### Effective electron mass and band gap of crystals that contain sodium

This entry covers 11 crystals that contain sodium. Their effective electron mass and band gap come from r2SCAN+rVV10 calculations run in VASP 6.6.1. Before these calculations, all structures had been relaxed with PBE. The column for the mean atomic mass is taken from the formula rather than from the calculations.

| crystal | structure | electron mass (mₑ) | mean atomic mass (u) | band gap (eV) |
|---|---|---|---|---|
| Na2AlGaSi4O12 | C2 | 0.443 | 22.35 | 5.319 |
| BaNa2MgPNO8 | P3 | 0.622 | 27.18 | 4.990 |
| BaNa2MgN2O8 | P-3 | 0.685 | 25.97 | 4.983 |
| NaLaW2O8 | I-4 | 1.797 | 54.80 | 4.455 |
| NaLuTi2O6 | Amm2 | 1.868 | 38.97 | 2.867 |
| NaMn2InS4 | I-42m | 0.478 | 46.99 | 2.311 |
| NaMn2InSe4 | I-42m | 0.354 | 70.45 | 1.984 |
| NaAgBi2P4Se12 | P1 | 1.028 | 81.02 | 1.982 |
| KNa2SbCl6 | P4/m | 0.249 | 41.95 | 1.332 |
| KNa2SbBr6 | P4/m | 0.192 | 68.63 | 0.911 |
| KNa2SbI6 | P4/m | 0.126 | 96.82 | 0.416 |

A larger band gap tends to come with a lower mean atomic mass in this table. It does not hold for NaLaW2O8 and KNa2SbCl6. Here the crystal with the larger band gap, NaLaW2O8 (4.455 eV against 1.332 eV), is also the one whose mean atomic mass is higher (54.80 u against 41.95 u). Of all the crystals listed, Na2AlGaSi4O12 comes out with the largest band gap (5.319 eV), while KNa2SbI6 has the smallest (0.416 eV). In the series KNa2SbCl6 1.332 eV, KNa2SbBr6 0.911 eV, KNa2SbI6 0.416 eV, only one element changes, moving down its group, and the band gap goes down at every step. For the 5 crystals that contain oxygen, the mean band gap is 4.523 eV, while the other crystals average 1.489 eV.